## Data set of elastic constant C44 and elastic constant C13 for crystals that contain titanium

The elastic constant C44 and elastic constant C13 given here for 12 crystals that contain titanium were obtained by calculation, using SevenNet-l3i5 as implemented in SevenNet 0.13.0.

```
crystal              C44 (GPa)  C13 (GPa)
Ti2NbMoN4 (P3m1)          74.5      155.1
TiTa3NbC5 (R3m)          199.3      208.5
Ti2Al5Ni2Rh5 (P4mm)       74.8      188.8
ScHfTiCuO6 (R3)           40.6       84.3
TiSiO4 (R-3m)             22.6       81.9
LiTi2O3 (P-3m1)           47.6       94.8
TiCrCoNiSb2 (R3m)         46.6       91.6
ZrTiNi2O6 (R3)            58.4      105.9
Ti2Al5Cu2Rh5 (P4mm)       69.5      171.0
TiNbCo8Mo2 (P3m1)         51.2      172.0
Ti2NbCN2 (I4mm)          128.4      137.6
Mg2HfTiO6 (P4/mmm)        51.6       90.7
```

The highest elastic constant C13 in the table belongs to TiTa3NbC5, at 208.5 GPa. The lowest belongs to TiSiO4, at 81.9 GPa. Looking at the elastic constant C13 and the elastic constant C44 side by side, the two tend to rise together. Compare TiNbCo8Mo2 with Ti2NbCN2. Although TiNbCo8Mo2 has the higher elastic constant C13 (172.0 GPa, against 137.6 GPa for Ti2NbCN2), its elastic constant C44 of 51.2 GPa is lower than the 128.4 GPa of Ti2NbCN2. Among the crystals, 5 contain oxygen. Their mean elastic constant C13 is 91.5 GPa, compared with 160.7 GPa for the others.